Calculated longitudinal speed of sound, minimum optical phonon frequency and shear modulus for crystals that contain oxygen

The table lists 10 crystals that contain oxygen with their longitudinal speed of sound, minimum optical phonon frequency and shear modulus, calculated with MACE-MPA-0 in MACE 0.3.16.

| crystal | longitudinal speed of sound (km/s) | min. optical phonon at Γ (cm⁻¹) | shear modulus (GPa) |
|---|---|---|---|
| Mg2CdHg3O6 (C2/m) | 3.89 | 64.4 | 25 |
| KBiO2 (R-3m) | 4.20 | -75.0 | 34 |
| MgIn4CdO8 (F-43m) | 5.57 | 77.1 | 50 |
| BaNb2PbO6 (P4mm) | 5.64 | 34.7 | 58 |
| Ba2NbAsO6 (P4/mmm) | 5.72 | -410.5 | 63 |
| LuY3O6 (R3) | 6.07 | 129.4 | 64 |
| AlCuSn2O6 (R3) | 6.36 | 63.6 | 65 |
| Sr2HfNbO6 (P4/m) | 6.28 | 44.6 | 80 |
| IrRuO4 (Cmmm) | 6.38 | 149.2 | 84 |
| K2NbVO6 (Fm-3m) | 8.50 | -296.5 | 105 |

Crystals with a higher longitudinal speed of sound mostly have a higher shear modulus as well. AlCuSn2O6 and Sr2HfNbO6 go against this tendency: AlCuSn2O6 has the higher longitudinal speed of sound (6.36 km/s against 6.28 km/s), yet its shear modulus, 65 GPa, is lower than that of Sr2HfNbO6, 80 GPa. The shear modulus ranges from 25 GPa for Mg2CdHg3O6 to 105 GPa for K2NbVO6. Some frequencies in this table are negative. A negative entry marks an imaginary frequency, so the structure is not stable as given.